### Films with (010) faces, with calculated mean nearest-neighbour distance and surface energy

Listed here are 11 films with (010) faces together with their mean nearest-neighbour distance and surface energy. The values were computed with PET-OMat-S in UPET 0.3.1.

| crystal | crystal structure | film | mean nearest-neighbour distance (Å) | surface energy (J/m²) |
|---|---|---|---|---|
| FeCoB2(010) | Pmc2_1 | 7.9 Å | 1.9207 | 2.93 |
| Nb5VN3(010) | Cm | 4.6 Å | 2.0179 | 2.36 |
| Ru2AsP(010) | Pmc2_1 | 6.5 Å | 2.2552 | 1.82 |
| TiCoNi2Si2(010) | Pmc2_1 | 13.7 Å | 2.3201 | 2.08 |
| AlGa2As2P(010) | Imm2 | 6.0 Å | 2.4177 | 0.61 |
| NiCu5(010) | C2/m | 3.8 Å | 2.4566 | 1.76 |
| AlGa2SbAs2(010) | Cm | 6.3 Å | 2.5075 | 0.57 |
| VWSi2Ge2(010) | Cmmm | 4.0 Å | 2.5618 | 1.62 |
| NbAl2Ru3(010) | Cmmm | 19.1 Å | 2.6275 | 2.09 |
| ZrSiGe(010) | Fdd2 | 9.1 Å | 2.6303 | 1.41 |
| W2Mo(010) | Fmmm | 11.1 Å | 2.6897 | 3.06 |

Of all entries, W2Mo(010) has the largest mean nearest-neighbour distance (2.6897 Å) and FeCoB2(010) the smallest (1.9207 Å). The mean nearest-neighbour distance does not follow the surface energy in any evident way here.